The following table collects the volume per atom, effective electron mass and formation energy for 6 crystals that contain boron. Every entry comes from a calculation with PBEsol in VASP.

```
crystal        structure  volume per atom (Å³)  electron mass (mₑ)  formation energy (eV/atom)
MgHfB2O6             R-3                 9.730                1.88                      -2.940
Sc6Al3Ga2BN12       P31m                11.978                0.34                      -1.318
ScBO3               R-3c                 9.976                1.42                      -3.110
Cd2B2O5              P-1                11.734                0.43                      -1.902
AlGaB2O6             R32                 8.278                0.69                      -2.526
BaScAlB2O7            R3                16.024                0.57                      -2.962
```

In most rows, the effective electron mass is smaller when the volume per atom is larger. This is a tendency rather than a strict rule. An exception appears with MgHfB2O6 and AlGaB2O6. Although MgHfB2O6 has the larger volume per atom (9.730 Å³ against 8.278 Å³), its effective electron mass of 1.88 mₑ is larger than the 0.69 mₑ of AlGaB2O6.

Reading down the volume per atom column, BaScAlB2O7 has the largest value at 16.024 Å³, and AlGaB2O6 has the smallest at 8.278 Å³. The 3 crystals that contain scandium have a mean volume per atom of 12.659 Å³. For the others, the mean is 9.914 Å³.